The minimum direct gap, ionisation energy and electron affinity of films with (100) faces

Calculations with PBEsol in GPAW give the minimum direct gap, ionisation energy and electron affinity of the 7 films with (100) faces collected in the table. The geometries were not relaxed with the method used here but beforehand with PBE.

```
crystal         crystal structure                     film  minimum direct gap (eV)  ionisation energy (eV)  electron affinity (eV)
CsClO3(100)                Pmn2_1                   13.1 Å                    5.244                   6.258                    1.01
ZrHfO4(100)                 I-4m2                    6.0 Å                    3.802                   6.508                    2.94
ZrO2(100)                P4_2/nmc                    7.2 Å                    3.529                   6.079                    2.60
HfTiO4(100)               P-42_1m                    4.8 Å                    3.526                   7.821                    4.33
ZrHfTi2O8(100)              I-4m2                    3.4 Å                    3.215                   7.031                    3.90
Sc2GeTe4(100)               I-4m2                    5.9 Å                    1.266                   5.073                    4.17
Al2GaAs3(100)                   –  10 Å, As at the surface                    1.186                   5.239                    4.46
```

There is a tendency for minimum direct gap and electron affinity to run in opposite directions: a larger minimum direct gap generally comes with a smaller electron affinity. Not every pair fits, however. For ZrHfO4(100) and ZrO2(100) the minimum direct gap is 3.802 eV and 3.529 eV, and the electron affinity is 2.94 eV and 2.60 eV, so the larger minimum direct gap here goes with the larger electron affinity.